For 10 crystals that contain chromium, the volume per atom and density were calculated with rev-vdW-DF2 using Quantum ESPRESSO 7.5, and the results are collected below. The mean atomic mass is not a calculated result but follows from the chemical formula. Whether each of these crystals can actually be made is not settled by such calculations, and some are known only in theory.

| crystal | structure | volume per atom (Å³) | mean atomic mass (u) | density (g/cm³) |
|---|---|---|---|---|
| CrAlC | R-3m | 10.40 | 30 | 4.8 |
| CrPC | R-3m | 10.91 | 32 | 4.8 |
| Cr2SbP2 | P6_3/mmc | 14.88 | 58 | 6.4 |
| CrWS4 | P-6m2 | 17.11 | 61 | 5.9 |
| CrWSe2S2 | P3m1 | 18.41 | 76 | 6.9 |
| TaCrAs2Cl2 | P-6m2 | 18.88 | 76 | 6.7 |
| NbCrAs2Cl2 | P-6m2 | 18.95 | 61 | 5.3 |
| TaCrSe2S2 | P3m1 | 19.05 | 76 | 6.6 |
| CrWSe4 | P-6m2 | 19.80 | 92 | 7.7 |
| CrCu2Se4 | P-42m | 22.24 | 71 | 5.3 |

CrCu2Se4 has the largest volume per atom (22.24 Å³) and CrAlC the smallest volume per atom (10.40 Å³). Crystals with a larger volume per atom tend to have a higher mean atomic mass as well. The trend does not hold for NbCrAs2Cl2 and CrWSe2S2, among others: NbCrAs2Cl2 has the larger volume per atom of the two (18.95 Å³ against 18.41 Å³) but a lower mean atomic mass (61 u against 76 u).